### Minimum direct gaps of crystals of space group P-3m1

For 13 crystals of space group P-3m1, the table gives the minimum direct gaps as calculated with GLLB-SC using GPAW 26.7.0. The geometries used here had been relaxed with PBEsol. The mean atomic mass is not a calculated result but follows from the formula.

| crystal | mean atomic mass (u) | minimum direct gap (eV) |
|---|---|---|
| ScAl2N3 | 23 | 3.638 |
| Sc2AlN3 | 26 | 3.149 |
| YF3 | 36 | 13.331 |
| Sc2InN3 | 41 | 3.632 |
| MoTe2O9 | 41 | 2.174 |
| Y2O3 | 45 | 7.858 |
| CaZn2P2 | 47 | 1.675 |
| Ga2InN3 | 49 | 2.063 |
| SrZn2P2 | 56 | 1.510 |
| Rb2PdC2 | 60 | 3.435 |
| BaZn2P2 | 66 | 1.316 |
| SrZn2As2 | 74 | 0.623 |
| SrCd2As2 | 92 | 0.871 |

In most cases, a crystal with a higher mean atomic mass has a smaller minimum direct gap. One exception is Y2O3. It has a higher mean atomic mass than Sc2AlN3, 45 u against 26 u, but a larger minimum direct gap, 7.858 eV against 3.149 eV. Likewise, Rb2PdC2 does not follow the tendency relative to CaZn2P2. Its mean atomic mass is higher (60 u against 47 u), and its minimum direct gap is nevertheless larger (3.435 eV against 1.675 eV). Down one group of the periodic table, the minimum direct gap falls at every step: CaZn2P2 1.675 eV, SrZn2P2 1.510 eV, BaZn2P2 1.316 eV.